The table below lists 9 crystals of space group Pmmm with their density, Debye temperature and Poisson's ratio, all calculated with SevenNet-l3i5 in SevenNet.

| crystal | density (g/cm³) | elastic Debye temperature (K) | Poisson's ratio |
|---|---|---|---|
| BaSrHfTiO6 | 6.68 | 524 | 0.25 |
| MnCoNiPd | 9.11 | 380 | 0.30 |
| Co2AgIr | 12.63 | 336 | 0.30 |
| HfTi2SiO8 | 5.58 | 644 | 0.31 |
| FeNiPt2 | 15.38 | 311 | 0.32 |
| Mn3Fe9Co4 | 8.26 | 409 | 0.34 |
| Al8Co3Ni5 | 5.96 | 436 | 0.36 |
| TiNbV2O8 | 4.64 | 500 | 0.39 |
| GaCuAgPt | 12.10 | 216 | 0.40 |

For the density, the two extremes are FeNiPt2, at 15.38 g/cm³, and TiNbV2O8, at 4.64 g/cm³. There is a general tendency for the Debye temperature to be lower in crystals whose density is higher. Not every pair follows this. Although BaSrHfTiO6 has a higher density than Al8Co3Ni5 (6.68 g/cm³ against 5.96 g/cm³), its Debye temperature is higher (524 K against 436 K). The 3 crystals that contain oxygen have a mean density of 5.63 g/cm³, while the others have a mean of 10.57 g/cm³.